### Mean nearest-neighbour distance and surface energy of films that contain tungsten

For 11 films that contain tungsten we calculated the mean nearest-neighbour distance and surface energy with EAM, using LAMMPS. The results are collected in the table below.

```
crystal	crystal structure	film	mean nearest-neighbour distance (Å)	surface energy (J/m²)
TiW4(100)	C2/m	12.8 Å	2.713	3.163
TaW6(001)	C2/m	7.0 Å	2.718	3.017
WMo5(100)	P2/m	5.4 Å	2.648	2.816
W5Mo2(110)	C2/m	12.9 Å	2.704	2.754
TaW2(001)	Fmmm	6.8 Å	2.772	2.524
FeW3(110)	Fm-3m	8.7 Å	2.631	2.476
WMo(010)	Imma	8.9 Å	2.715	2.370
TaW3Mo(010)	Fmm2	4.5 Å	2.707	2.363
WMo2(001)	Cmcm	8.9 Å	2.712	2.318
ReW3(010)	Immm	6.6 Å	2.668	2.295
Ta2WMo3(010)	Amm2	4.6 Å	2.705	2.188
```

Within this set, the surface energy does not vary with the mean nearest-neighbour distance in any systematic way. Although their mean nearest-neighbour distances are nearly equal, at 2.713 Å for TiW4(100) and 2.715 Å for WMo(010), the two crystals differ markedly in surface energy: 3.163 J/m² against 2.370 J/m². TaW2(001) shows the largest mean nearest-neighbour distance (2.772 Å) and FeW3(110) the smallest (2.631 Å).